Calculated electron affinity and effective electron mass of single layers

For 12 single layers, the electron affinity and effective electron mass were computed with PBE using GPAW 26.7.0, and the results are given in the table.

```json
[
  {"crystal": "Ge6Sn2Se5S3", "electron affinity (eV)": 3.66, "electron mass (mₑ)": 0.239},
  {"crystal": "Cd2PI", "electron affinity (eV)": 3.68, "electron mass (mₑ)": 0.124},
  {"crystal": "GeI2", "electron affinity (eV)": 3.87, "electron mass (mₑ)": 0.239},
  {"crystal": "SbI3", "electron affinity (eV)": 4.03, "electron mass (mₑ)": 0.495},
  {"crystal": "Bi5SbTe9", "electron affinity (eV)": 4.47, "electron mass (mₑ)": 0.094},
  {"crystal": "Sb4Se5S", "electron affinity (eV)": 4.72, "electron mass (mₑ)": 0.219},
  {"crystal": "PtSnS4", "electron affinity (eV)": 4.91, "electron mass (mₑ)": 0.544},
  {"crystal": "CdF2", "electron affinity (eV)": 4.94, "electron mass (mₑ)": 0.555},
  {"crystal": "BiAsTeSe2", "electron affinity (eV)": 4.95, "electron mass (mₑ)": 0.091},
  {"crystal": "Bi3Sb3Se8S", "electron affinity (eV)": 5.00, "electron mass (mₑ)": 0.125},
  {"crystal": "Bi3Sb3Se5S4", "electron affinity (eV)": 5.07, "electron mass (mₑ)": 0.138},
  {"crystal": "ZrSnS4", "electron affinity (eV)": 6.28, "electron mass (mₑ)": 0.379}
]
```

Among these crystals, ZrSnS4 shows the largest electron affinity (6.28 eV), while Ge6Sn2Se5S3 shows the smallest (3.66 eV). A trend linking the electron affinity to the effective electron mass cannot be discerned among these values. CdF2 and Bi3Sb3Se8S have nearly the same electron affinity (4.94 eV and 5.00 eV), but their effective electron mass differs clearly: 0.555 mₑ against 0.125 mₑ.